# Calculated mean nearest-neighbour distance, shear modulus and elastic constant C12 for crystals of four elements

Below are 12 crystals of four elements. For each, the table gives mean nearest-neighbour distance, shear modulus and elastic constant C12 as calculated with SevenNet-l3i5 in SevenNet 0.13.0.

| crystal | structure | mean nearest-neighbour distance (Å) | shear modulus (GPa) | C12 (GPa) |
|---|---|---|---|---|
| HfTi2CN2 | I4mm | 2.1304 | 149.10 | 178.9 |
| Na3Ta2NbO9 | P-3m1 | 2.1568 | 99.82 | 108.1 |
| TiAlGa2O6 | R3 | 1.9336 | 79.98 | 175.8 |
| ZrGe2SnO6 | P4/mmm | 2.1993 | 55.11 | 169.4 |
| Nb2CoNiSi2 | R-3m | 2.3874 | 44.11 | 158.3 |
| LaTaS2O2 | R-3m | 2.4402 | 39.02 | 112.7 |
| Al2GaInP4 | P3m1 | 2.4085 | 36.54 | 45.5 |
| BaSrTi2S6 | P4/mmm | 2.5981 | 31.79 | 55.8 |
| LiRePb2O6 | Fm-3m | 2.1124 | 23.81 | 69.8 |
| CrFeCu2Sb2 | P4mm | 2.6738 | 21.61 | 81.7 |
| AlGa4InSb6 | P3m1 | 2.7090 | 16.31 | 23.1 |
| ZnPd6BBi | P-6 | 2.4588 | 14.60 | 140.7 |

A higher shear modulus mostly goes with a smaller mean nearest-neighbour distance in this table. An example that breaks the trend is Nb2CoNiSi2, whose shear modulus of 44.11 GPa is higher than the 23.81 GPa of LiRePb2O6, but whose mean nearest-neighbour distance of 2.3874 Å is larger than the 2.1124 Å of LiRePb2O6. Crystals that contain titanium number 3. On average their shear modulus is 86.96 GPa. For the remaining crystals it is 38.99 GPa. The shear modulus of HfTi2CN2 is 149.10 GPa, the highest here. The shear modulus of ZnPd6BBi is 14.60 GPa, the lowest here. The calculations say nothing about whether all these crystals can be made. Several are hypothetical.